# Table of gap between filled and empty levels, outward shift of the neighbours, maximum shift of a host atom and defect formation energy for point defects in crystals that contain oxygen

The table lists the gap between filled and empty levels, outward shift of the neighbours, maximum shift of a host atom and defect formation energy of 14 point defects in crystals that contain oxygen, calculated with PBEsol in Quantum ESPRESSO.

| crystal | crystal structure | defect | gap between filled and empty levels (eV) | mean outward shift of neighbours (Å) | max. shift of a host atom (Å) | defect formation energy (eV) |
|---|---|---|---|---|---|---|
| HfSiO4 | Cmmm | Si vacancy, cell of 23 atoms | 0.0 | 0.322 | 0.65 | 12.377 |
| BaSrTi2O6 | R3m | Ti vacancy (site 1 of 2), cell of 29 atoms | 0.0 | 0.181 | 0.33 | 15.024 |
| MgTiO3 | C2/m | O vacancy (3-fold site), cell of 29 atoms | 0.1 | 0.158 | 0.29 | 6.232 |
| Zn3In2O6 | R3m | O vacancy (site 6 of 6), cell of 32 atoms | 0.0 | −0.071 | 0.29 | 4.081 |
| Sr2MnO4 | I4/mmm | Mn vacancy, cell of 27 atoms | 0.0 | 0.185 | 0.29 | 8.543 |
| TiSi3O8 | Cmmm | O vacancy (site 1 of 3), cell of 23 atoms | 0.8 | −0.061 | 0.28 | 5.840 |
| MgZnSn2O6 | R3 | Sn-on-Mg antisite, cell of 40 atoms | 0.6 | 0.104 | 0.21 | 4.757 |
| ZrTi2GeO8 | Cm | O vacancy (site 3 of 8), cell of 35 atoms | 1.7 | −0.096 | 0.19 | 4.896 |
| LiTaO3 | R3c | Ta-on-Li antisite, cell of 40 atoms | 0.1 | 0.009 | 0.18 | 3.790 |
| MgZn3O4 | Pm-3m | O vacancy (next to 2 Mg and 4 Zn), cell of 31 atoms | 1.4 | −0.057 | 0.13 | 4.775 |
| TiVO3 | R3c | O vacancy, cell of 39 atoms | 0.1 | −0.019 | 0.08 | 5.770 |
| Mg6SO5 | P2/m | O vacancy (site 2 of 3), cell of 23 atoms | 2.3 | 0.016 | 0.04 | 6.597 |
| MgZn2CdO4 | P3m1 | Mg-on-Zn antisite (site 2 of 2), cell of 32 atoms | 0.5 | 0.001 | 0.03 | −2.450 |
| HfSnO4 | Cmmm | Hf-on-Sn antisite, cell of 24 atoms | 2.5 | 0.000 | 0.01 | −5.479 |

Where the maximum shift of a host atom is larger, the defect formation energy is mostly higher too. The O vacancy in Zn3In2O6 and the O vacancy in Mg6SO5 go against this: the O vacancy in Zn3In2O6 has the larger maximum shift of a host atom (0.29 Å against 0.04 Å), yet its defect formation energy is lower (4.081 eV against 6.597 eV). The Ti vacancy in BaSrTi2O6 has the highest defect formation energy in the table (15.024 eV) and the Hf-on-Sn antisite in HfSnO4 the lowest (−5.479 eV). The defects carry no charge, and the atoms added or removed are exchanged with the pure elements.